Computed band gap, effective hole mass and effective electron mass for crystals of four elements

The table lists the band gap, effective hole mass and effective electron mass of 15 crystals of four elements, calculated with PBE in SIESTA 5.4.2. The mean atomic masses were derived from the formulas alone.

| crystal | structure | band gap (eV) | hole mass (mₑ) | mean atomic mass (u) | electron mass (mₑ) |
|---|---|---|---|---|---|
| HfSi2SnO8 | P-1 | 2.394 | 1.7 | 40.1 | 0.366 |
| HfSi4GeN8 | R3m | 1.342 | 0.6 | 34.0 | 0.308 |
| BaSr2Zr3O9 | Cmmm | 3.141 | 1.3 | 48.7 | 0.499 |
| Sc3AlGaN5 | R3m | 0.717 | 0.7 | 30.2 | 0.401 |
| YGaBN3 | P3m1 | 1.315 | 0.6 | 35.2 | 0.230 |
| Sc2ZrHfO7 | Cmc2_1 | 2.926 | 1.5 | 42.9 | 2.411 |
| Mg2ScTaO6 | Pmm2 | 2.562 | 2.4 | 37.1 | 0.453 |
| BaIn2SbP | P6_3mc | 0.416 | 0.3 | 103.9 | 0.281 |
| Li2CdSnS4 | Pmn2_1 | 1.889 | 0.8 | 46.7 | 0.269 |
| ZnCd2Se2S | I-4m2 | 0.882 | 0.2 | 80.0 | 0.088 |
| SiGe2SnS8 | C2 | 1.360 | 0.8 | 45.7 | 0.487 |
| Al3Ga2BP6 | P3m1 | 0.644 | 0.3 | 34.8 | 0.200 |
| Mg2Zn2SeS3 | Cm | 2.325 | 0.5 | 44.3 | 0.196 |
| HfSi2GeO8 | Pmmm | 1.436 | 1.8 | 36.3 | 0.400 |
| AlGaAg2S4 | I-4 | 1.510 | 0.6 | 55.1 | 0.188 |

Mg2ScTaO6 had the largest effective hole mass, at 2.4 mₑ, and ZnCd2Se2S the smallest, at 0.2 mₑ. A larger effective hole mass tended to go with a larger effective electron mass. HfSi2SnO8 (effective hole mass 1.7 mₑ, effective electron mass 0.366 mₑ) and SiGe2SnS8 (effective hole mass 0.8 mₑ, effective electron mass 0.487 mₑ) did not fit: the crystal with the larger effective hole mass had the smaller effective electron mass. The comparison of AlGaAg2S4 with BaIn2SbP also went against the tendency: with the larger effective hole mass of the two (0.6 mₑ against 0.3 mₑ), AlGaAg2S4 still had the smaller effective electron mass (0.188 mₑ against 0.281 mₑ). Averaged over the 5 crystals that contain oxygen, the effective hole mass was 1.7 mₑ, against 0.5 mₑ for the rest.